## Maximum shift of a host atom and defect formation energy computed for point defects in crystals that contain gallium

Calculations with MACE-MPA-0 in MACE were carried out for 8 point defects in crystals that contain gallium, and the resulting maximum shift of a host atom and defect formation energy are tabulated below.

\begin{tabular}{lrrrr}
\hline
crystal & crystal structure & defect & max. shift of a host atom (Å) & defect formation energy (eV) \\
\hline
Ga4AsP3 & Amm2 & Ga vacancy (next to 4 P), cell of 31 atoms & 0.12 & 2.716 \\
AlGa3O6 & Cm & O vacancy (site 4 of 6), cell of 29 atoms & 0.15 & 6.309 \\
Al3GaIn2N6 & P3m1 & Ga-on-In antisite (site 1 of 2), cell of 36 atoms & 0.20 & -1.537 \\
Sc2GaInO6 & R3 & Sc vacancy (site 1 of 2), cell of 39 atoms & 0.26 & 12.391 \\
GaIn2Te3 & Immm & Te vacancy (site 1 of 2), cell of 29 atoms & 0.26 & 1.141 \\
ScGaO3 & P6\_3/mmc & H interstitial, cell of 31 atoms & 0.52 & 0.002 \\
ScGaIn2N4 & P3m1 & H interstitial, cell of 33 atoms & 0.62 & 0.643 \\
Ga3InCd2O8 & R-3m & In interstitial, cell of 29 atoms & 1.80 & 4.462 \\
\hline
\end{tabular}

No clear relation between the defect formation energy and the maximum shift of a host atom is seen in this table. The mean defect formation energy is 5.791 eV for the 4 crystals that contain oxygen and 0.741 eV for all others in the table. The highest defect formation energy in the table is found for the Sc vacancy in Sc2GaInO6 (12.391 eV), the lowest for the Ga-on-In antisite in Al3GaIn2N6 (−1.537 eV).